Crystals that contain manganese and their calculated Fermi velocity and degree of spin polarisation near the Fermi level

The table below lists the Fermi velocity and degree of spin polarisation near the Fermi level of 11 crystals that contain manganese, as calculated with LDA in Quantum ESPRESSO. The structures used here were relaxed beforehand with PBEsol, a separate method from the one used for the properties. The mean atomic mass is taken from the chemical formula and does not depend on the calculations.

| crystal | structure | mean Fermi velocity (×10⁵ m/s) | mean atomic mass (u) | degree of spin polarisation (%) |
|---|---|---|---|---|
| MnPt2Sb | Heusler | 5.5 | 141.7 | 14.2 |
| ScZrMnCo | P4mm | 2.4 | 62.5 | 53.9 |
| MnNi3 | Cu3Au type | 2.1 | 57.8 | 16.2 |
| LaMnAu2 | P4/mmm | 4.3 | 146.9 | 25.8 |
| MnFeCoSn | F-43m | 1.5 | 72.1 | 67.3 |
| NbMnAs2 | P-3m1 | 2.9 | 74.4 | 17.8 |
| LaMnAg2 | P4/mmm | 4.0 | 102.4 | 21.7 |
| MnZn3 | Cu3Au type | 4.5 | 62.8 | 2.0 |
| MnCoSn2 | Heusler | 2.1 | 87.8 | 43.0 |
| MnFe | CsCl type | 3.0 | 55.4 | 47.7 |
| Mn2CoGe | F-43m | 1.3 | 60.4 | 92.7 |

Among all entries, Mn2CoGe shows the highest degree of spin polarisation near the Fermi level and MnZn3 the lowest degree of spin polarisation near the Fermi level, with values of 92.7 % and 2.0 % respectively. For most pairs of crystals in the table, the one whose degree of spin polarisation near the Fermi level is higher has the lower Fermi velocity. One exception is MnFe compared with MnNi3. Although the degree of spin polarisation near the Fermi level of MnFe is higher, at 47.7 % against 16.2 %, its Fermi velocity of 3.0 ×10⁵ m/s is higher than the 2.1 ×10⁵ m/s of MnNi3.